## Calculated formation energy and elastic constant C33 for crystals of space group P-4m2

For 8 crystals of space group P-4m2, the table reports the formation energy and elastic constant C33. These are calculated values: UPET was used with PET-OMat-S throughout.

```
crystal     formation energy (eV/atom)  C33 (GPa)
HgZnTe2                        −0.3055       50.2
Ge2SnPb                         0.1504       60.3
In2SbP                         −0.1261       66.7
NaVCuN2                        −0.2915      102.5
NiPd2PtSi2                     −0.5703      219.5
V3Ga2Ni3N2                     −0.4302      289.1
AlPtW6                         −0.0144      478.6
TaW7                            0.0841      508.5
```

Ge2SnPb has the highest formation energy in this set, 0.1504 eV/atom, while NiPd2PtSi2 has the lowest, −0.5703 eV/atom. Knowing the elastic constant C33 of a crystal in this set does not tell you much about its formation energy.

Calculations of this kind do not show whether all of these crystals can be made, and some of them exist only on paper.